We calculated minimum direct gaps for 17 crystals that contain gallium with SCAN in VASP, and the results are collected in the table below. The crystal structures had been relaxed beforehand with r2SCAN. Mean atomic mass is listed for reference only. It comes from the formula, not from the calculations.

| crystal | minimum direct gap (eV) | mean atomic mass (u) |
|---|---|---|
| ScAl2GaO6 (R3) | 5.19 | 26.46 |
| AlGa2B3N6 (Cm) | 4.29 | 23.57 |
| GaAl3N4 (Cm) | 4.07 | 25.84 |
| GaAlN2 (P-4m2) | 3.29 | 31.18 |
| ScGa5N6 (P-4m2) | 2.23 | 39.80 |
| GaInO3 (R-3c) | 2.10 | 46.51 |
| Sc3Al3Ga2N8 (Cm) | 2.03 | 29.21 |
| Ga2HgS4 (I-4) | 1.95 | 66.90 |
| AlGaAsP (Cm) | 1.82 | 50.65 |
| AlGa2AsP2 (C222_1) | 1.74 | 50.55 |
| AlGa2In3P6 (Cm) | 1.31 | 58.06 |
| Ga2Ru (Fddd) | 1.23 | 80.17 |
| Ga3Fe (P4_2/mnm) | 0.91 | 66.25 |
| GaAs (zinc blende) | 0.67 | 72.32 |
| Al2GaPN2 (Cm) | 0.50 | 30.45 |
| Ga2PN (Cm) | 0.27 | 46.11 |
| GaInAsP (R3m) | 0.16 | 72.61 |

The largest minimum direct gap in the table belongs to ScAl2GaO6, at 5.19 eV, and the smallest to GaInAsP, at 0.16 eV. In most cases a larger minimum direct gap goes along with a lower mean atomic mass. The trend breaks for Ga2HgS4 and Al2GaPN2. With 1.95 eV against 0.50 eV, the minimum direct gap of Ga2HgS4 is larger, while its mean atomic mass of 66.90 u is higher than the 30.45 u of Al2GaPN2. A further case is AlGa2In3P6. With 1.31 eV, it has the larger minimum direct gap compared with 0.27 eV for Ga2PN, yet its mean atomic mass of 58.06 u is higher than the 46.11 u found for Ga2PN. Averaged over the 6 crystals that contain phosphorus, the minimum direct gap is 0.97 eV. The others average 2.54 eV.